The table lists the band gap and maximum zone-centre phonon frequency without LO shift of 19 crystals of three elements, calculated with r2SCAN in the unnamed plane-wave code. The column for mean atomic mass followed from the composition alone and did not depend on the calculations.

| crystal | structure | mean atomic mass (u) | band gap (eV) | max. phonon at Γ, no LO shift (cm⁻¹) |
|---|---|---|---|---|
| Si2N2O | Cmc2_1 | 20.04 | 5.6 | 1081.8 |
| LiScS2 | R-3m | 29.00 | 1.9 | 371.9 |
| NaTaO2 | P6_3/mmc | 58.98 | 1.8 | 675.2 |
| Y3InN4 | I4/mmm | 54.70 | 1.3 | 476.2 |
| InCuO2 | P6_3/mmc | 52.59 | 0.7 | 723.5 |
| Mg5ZnTe6 | P-31m | 79.38 | 0.3 | 291.8 |
| SrCd3O4 | Pm-3m | 61.11 | 0.2 | 448.9 |
| Mg4Bi2O | I4/mmm | 75.88 | 0.2 | 364.0 |
| ScAuSn | half-Heusler | 120.21 | 0.2 | 206.6 |
| TiNbC | P3m1 | 50.93 | 0.0 | 611.7 |
| TaTeS | F-43m | 113.54 | 0.0 | 388.6 |
| MgAl3B8 | Pmmm | 15.98 | 0.0 | 975.0 |
| LiGaTe2 | R3m | 82.97 | 0.0 | 383.8 |
| LaAl3Pd | I4mm | 65.26 | 0.0 | 318.5 |
| PtIrW2 | Pmm2 | 188.75 | 0.0 | 190.2 |
| Hg3Te2S | P3m1 | 148.17 | 0.0 | 236.7 |
| GaIn3Sb4 | R3m | 112.65 | 0.0 | 206.8 |
| NbAl6W | P4/mmm | 54.83 | 0.0 | 379.3 |
| ScZn2Au | Heusler | 93.17 | 0.0 | 249.3 |

The data showed a general tendency for the maximum zone-centre phonon frequency without LO shift to be lower where the mean atomic mass was higher. The comparison of NaTaO2 with LiScS2 ran counter to this: a mean atomic mass of 58.98 u against 29.00 u came with a maximum zone-centre phonon frequency without LO shift of 675.2 cm⁻¹ against 371.9 cm⁻¹, so the maximum zone-centre phonon frequency without LO shift of NaTaO2 was higher.